The following volume per atom and density values were obtained from SIESTA 5.4.2 calculations with LDA. The set comprised 14 crystals that contain indium. The mean atomic mass column was taken from the formula, not from the calculations.

\begin{tabular}{lrrr}
\hline
crystal & mean atomic mass (u) & volume per atom (Å³) & density (g/cm³) \\
\hline
In5Cu3Sn3Sb (Amm2) & 103.6 & 22.72 & 7.57 \\
In2SeS (P3m1) & 85.2 & 26.57 & 5.32 \\
InSb3Te6 (Pm) & 124.6 & 30.98 & 6.68 \\
Sc3InC (Pm-3m) & 52.3 & 17.78 & 4.89 \\
InB5P6 (P-62m) & 29.6 & 16.81 & 2.92 \\
In4GeBi2Te (I-42m) & 134.7 & 34.23 & 6.53 \\
InBN2 (R32) & 38.4 & 12.22 & 5.22 \\
Sc3InB (Pm-3m) & 52.1 & 19.34 & 4.47 \\
BaNaInP2 (P-4m2) & 67.4 & 31.71 & 3.53 \\
AlGaIn4As6 (Cm) & 83.8 & 25.96 & 5.36 \\
GaIn3S4 (Cm) & 67.8 & 23.91 & 4.71 \\
InAuSn2 (P4/mmm) & 137.3 & 22.75 & 10.02 \\
AlInSbAs (R3m) & 84.6 & 28.23 & 4.98 \\
YInCu2 (Heusler) & 82.7 & 16.81 & 8.17 \\
\hline
\end{tabular}

As a rule, where the mean atomic mass was higher, the density was higher too. In2SeS and YInCu2 went against this trend. In2SeS had the higher mean atomic mass of the two (85.2 u against 82.7 u), yet its density was lower: 5.32 g/cm³ against 8.17 g/cm³.

The lower density of In2SeS compared with YInCu2 came from its volume per atom of 26.57 Å³, against 16.81 Å³. Density equals mean atomic mass divided by volume per atom, so the larger volume outweighed the heavier atoms of In2SeS. The tendency also failed for BaNaInP2 compared with InBN2. The mean atomic mass was higher for BaNaInP2, at 67.4 u against 38.4 u for InBN2, and yet the density of BaNaInP2, at 3.53 g/cm³, was lower than the 5.22 g/cm³ of InBN2. Volumes per atom were 31.71 Å³ for BaNaInP2 and 12.22 Å³ for InBN2. Because density is mean atomic mass divided by volume per atom, this extra room made BaNaInP2 the less dense crystal despite its heavier atoms. Of the entries, 3 contain boron. Their mean density was 4.20 g/cm³, against 6.16 g/cm³ for the others.